## Crystals that contain arsenic: elastic constant C44 and elastic constant C11

The table lists the elastic constant C44 and elastic constant C11 of 14 crystals that contain arsenic, calculated with PET-OMAD-S in UPET.

```
crystal      structure  C44 (GPa)  C11 (GPa)
CuAsN2           I-42d         81      215.6
CaRu2As2        I4/mmm         45      205.4
AlInAs2N4         P3m1         38      166.7
Al8AsP7            R3m         37      145.3
Ga3As2N           P3m1         35      126.5
Al3Ga5As5N3       P3m1         37      125.0
AlGa4As5           R3m         32      121.3
Al2InAs3          P3m1         26      108.5
Ga4Sb2AsP          R3m         27      100.8
ZnIn4As4S          R3m         21       91.3
Cd2AsCl            R3m          5       67.5
CsLaAsCl           R3m         12       54.0
GaIn2As2N         P3m1         23       37.5
RbSr2AsI2        P-6m2         16       34.6
```

A higher elastic constant C44 tends to go with a higher elastic constant C11. Compare GaIn2As2N and Cd2AsCl: the elastic constant C44 of GaIn2As2N is higher (23 GPa against 5 GPa), but its elastic constant C11 is lower (37.5 GPa against 67.5 GPa). The highest elastic constant C11 belongs to CuAsN2 at 215.6 GPa, the lowest elastic constant C11 to RbSr2AsI2 at 34.6 GPa.